Calculated substitution energy, density of states near the Fermi level and change in volume per atom for point defects in crystals that contain titanium

The table below lists the substitution energy, density of states near the Fermi level and change in volume per atom of 13 point defects in crystals that contain titanium, all calculated with r2SCAN in the unnamed code.

```
crystal      crystal structure                      defect  substitution energy (eV)  DOS within 0.4 eV of the Fermi level (states/eV per atom)  change in volume (%)
Ti2GaN                P6_3/mmc  Al-doped, cell of 32 atoms                     0.178                                                        0.4                 0.174
TiSi2                     Fddd  Mg-doped, cell of 36 atoms                     3.101                                                        0.4                 1.151
TiTaC2                    Pmmn  Hf-doped, cell of 32 atoms                     0.122                                                        0.3                 1.349
TiS                    WC type  Mn-doped, cell of 36 atoms                     2.037                                                        0.3                 0.461
Ti5Si3                P6_3/mcm  Hf-doped, cell of 48 atoms                     0.686                                                        0.6                 0.908
TiB2                    P6/mmm   V-doped, cell of 24 atoms                     1.080                                                        0.2                −1.191
Ti4C3N                    R-3m   P-doped, cell of 32 atoms                     3.468                                                        0.2                 3.661
Hf2TiNb3N6                P3m1   C-doped, cell of 48 atoms                     1.365                                                        0.3                 0.246
Ti10Ga6C                 P-31m  Zn-doped, cell of 51 atoms                     1.050                                                        0.9                −0.038
Ti3Ta3Al2C4               P3m1  Nb-doped, cell of 48 atoms                     0.530                                                        0.3                 0.238
Ti3AlC2               P6_3/mmc  Zr-doped, cell of 48 atoms                     0.453                                                        0.3                 1.121
Ti3Mn8Al                  P3m1   V-doped, cell of 36 atoms                     0.564                                                        1.1                −0.578
Ti3AlC                   Pm-3m  Ta-doped, cell of 40 atoms                     0.747                                                        0.7                 0.285
```

Of the crystals in the table, P-doped Ti4C3N had the highest substitution energy, at 3.468 eV, and Hf-doped TiTaC2 the lowest substitution energy, at 0.122 eV. The values did not reveal any clear link between the substitution energy and the density of states near the Fermi level.

The defect energies were for neutral defects, with atoms added or removed by exchange with the pure elements.